**Table of band gap, effective electron mass and effective hole mass for crystals of space group R3**

For each of 12 crystals of space group R3, the file records the band gap, effective electron mass and effective hole mass as calculated with GLLB-SC using GPAW. All structures were relaxed with PBE in an earlier step, and were not relaxed again for these calculations.

```
crystal	band gap (eV)	electron mass (mₑ)	hole mass (mₑ)
ZnCd5Se6	1.43	0.10	0.277
Li2TaAsO6	4.78	0.70	2.936
ZnSn5Se6	0.51	0.55	0.301
NaLiTaNbO6	5.63	1.69	4.327
Mg2ZrTiS6	2.10	1.57	0.688
Ga5InN6	2.23	0.15	0.402
Ag6BiSbSe6	1.52	0.42	0.499
NaLiNb2O6	5.62	1.55	3.676
Mg5ZnSe6	4.23	0.23	0.619
KLiTa2O6	4.97	0.76	1.885
Li2GeTeO6	3.44	0.55	2.305
ZnCdSn2O6	2.86	0.23	3.433
```

The values of band gap span from 0.51 eV (ZnSn5Se6) up to 5.63 eV (NaLiTaNbO6). As a rule, though not without exception, a larger band gap is accompanied by a larger effective hole mass in this set. The trend does not hold for KLiTa2O6 and ZnCdSn2O6. Although KLiTa2O6 has the larger band gap of the two (4.97 eV versus 2.86 eV), its effective hole mass of 1.885 mₑ is smaller than that of ZnCdSn2O6 (3.433 mₑ). Taking only the 5 crystals that contain lithium, the mean band gap comes to 4.89 eV. The other crystals give a mean of 2.13 eV.